# Computed values for films with (100) faces: electron affinity and band gap

The table below lists the electron affinity and band gap of 12 films with (100) faces, all calculated with PBEsol in Quantum ESPRESSO.

```
crystal          crystal structure    film  electron affinity (eV)  band gap (eV)
Y2Sc3N5(100)                  C2/m   9.5 Å                   2.796          0.301
Si2GeC(100)                 Pmn2_1   9.9 Å                   4.553          0.352
ZnSn2O3(100)                  C2/m   4.4 Å                   3.895          0.855
Ga2InN3(100)                Cmc2_1   5.0 Å                   4.823          1.162
GaInSb2(100)                Pmn2_1   4.4 Å                   3.768          1.293
GaIn2P3(100)                  Imm2   4.0 Å                   3.698          1.737
HgCdTe2(100)                Pmn2_1   4.6 Å                   3.475          1.891
GeO2(100)                     Pbcn   4.3 Å                   6.112          2.071
KLaTi2O6(100)                I-42m   8.2 Å                   3.811          2.338
MgZn2Te2Se(100)               Imm2   4.3 Å                   3.165          2.435
TaNbO5(100)                 Pmn2_1   3.8 Å                   3.971          2.817
RbGeCl3(100)                P2_1/m  16.4 Å                   2.165          3.672
```

No clear connection between the electron affinity and the band gap can be seen among these crystals. Little separates ZnSn2O3(100) and TaNbO5(100) in electron affinity (3.895 eV and 3.971 eV), but their band gap clearly differs, at 0.855 eV and 2.817 eV respectively.

The 4 crystals that contain oxygen have a mean electron affinity of 4.447 eV, compared with 3.555 eV for the others. The values of electron affinity span the interval between RbGeCl3(100), at 2.165 eV, and GeO2(100), at 6.112 eV.